**Calculated band gaps for crystals of space group R-3m that contain bismuth**

I ran HSE06 calculations in VASP for 13 crystals of space group R-3m that contain bismuth, and the table collects the resulting band gaps. Before these calculations, I had relaxed the crystal structures with r2SCAN. I include the mean atomic mass for reference. It depends only on the formula.

| crystal | band gap (eV) | mean atomic mass (u) |
|---|---|---|
| KBiS2 | 2.133 | 78.05 |
| AgBiO2 | 1.841 | 87.21 |
| LiBiTe2 | 1.588 | 117.78 |
| NaBiTe2 | 1.563 | 121.79 |
| KBiTe2 | 1.611 | 125.82 |
| GeBi2Te2Se2 | 0.000 | 129.10 |
| Bi2Se3 | 0.000 | 130.97 |
| CuBiTe2 | 0.000 | 131.93 |
| TlBiSe2 | 0.612 | 142.83 |
| AgBiTe2 | 0.383 | 143.01 |
| CsBiTe2 | 1.536 | 149.27 |
| Bi2Te3 | 0.000 | 160.15 |
| Bi | 0.000 | 208.98 |

I see a general tendency for the mean atomic mass to be lower when the band gap is larger. It is a tendency, not a law. The rule does not hold for CsBiTe2 compared with GeBi2Te2Se2. Its band gap is larger (1.536 eV versus 0.000 eV), but its mean atomic mass is higher (149.27 u versus 129.10 u). Consider LiBiTe2 1.588 eV, NaBiTe2 1.563 eV, KBiTe2 1.611 eV. Each step swaps one element for the next one down its group, yet the band gap does not move the same way at every step. The 3 crystals that contain selenium have a mean band gap of 0.204 eV, the others one of 1.066 eV.